### Table of mean nearest-neighbour distance, effective electron mass and minimum direct gap for crystals of two elements

I used VASP 6.6.1 with LAK to calculate the mean nearest-neighbour distance, effective electron mass and minimum direct gap of 12 crystals of two elements. The table collects the results. The mean atomic mass in the table is not a calculated result. It follows from the formula.

```
crystal     structure  mean nearest-neighbour distance (Å)  electron mass (mₑ)  mean atomic mass (u)  minimum direct gap (eV)
ZnS       zinc blende                                2.368                0.21                 48.72                     2.98
B6O              R-3m                                1.584                0.32                 11.55                     2.28
NaBr        rock salt                                2.936                0.33                 51.45                     5.33
Na2O     antifluorite                                2.380                0.37                 20.66                     2.73
Si2C3           I-4m2                                1.822                0.38                 18.44                     2.35
SnC7            P-43m                                1.728                0.41                 25.35                     1.83
CaS         rock salt                                2.867                0.44                 36.07                     3.92
MgSe2            Pa-3                                2.506                0.68                 60.75                     2.56
GeSe2           I-42d                                2.395                0.71                 76.86                     2.31
HfO2           rutile                                2.091                0.78                 70.16                     4.60
Sn2O3          P2_1/c                                2.088                0.87                 57.08                     1.92
La2O3            Pbcn                                2.403                1.67                 65.16                     4.51
```

The effective electron mass ranges from 0.21 mₑ for ZnS to 1.67 mₑ for La2O3. In most pairs of crystals, the one with the higher mean atomic mass also has the larger effective electron mass. I note ZnS and Si2C3 as one departure from the rule. The mean atomic mass of ZnS (48.72 u) is higher than that of Si2C3 (18.44 u), and still its effective electron mass, 0.21 mₑ, is smaller than 0.38 mₑ. NaBr and SnC7 also go against the tendency: NaBr has the higher mean atomic mass (51.45 u against 25.35 u), yet its effective electron mass is smaller than that of SnC7 (0.33 mₑ against 0.41 mₑ).